Listed below are the effective hole mass, Poisson's ratio and maximum zone-centre phonon frequency without LO shift of 10 crystals with the rock-salt structure, as calculated using PBE and the VASP code.

```
crystal  hole mass (mₑ)  Poisson's ratio  max. phonon at Γ, no LO shift (cm⁻¹)
AgBr                0.6           0.3968                                 68.22
BaSe                0.5           0.2495                                100.45
LiBr                1.1           0.2402                                141.85
SrO                 0.8           0.2304                                192.77
SrSe                0.4           0.2304                                127.55
SrS                 0.5           0.2275                                173.25
MgSe                0.3           0.2222                                174.09
CaS                 0.5           0.2188                                215.49
NaH                 1.5           0.1743                                506.02
LiH                 0.4           0.0756                                587.77
```

The Poisson's ratio is highest for AgBr (0.3968) and lowest for LiH (0.0756). Crystals with a higher maximum zone-centre phonon frequency without LO shift tend to have a lower Poisson's ratio. Not all crystals follow this pattern. The maximum zone-centre phonon frequency without LO shift is higher for SrO (192.77 cm⁻¹) than for SrS (173.25 cm⁻¹), whereas the Poisson's ratio of SrO (0.2304) is higher than that of SrS (0.2275). Replacing one element by the next member of its group does not shift the Poisson's ratio in a single direction: SrO 0.2304, SrS 0.2275, SrSe 0.2304.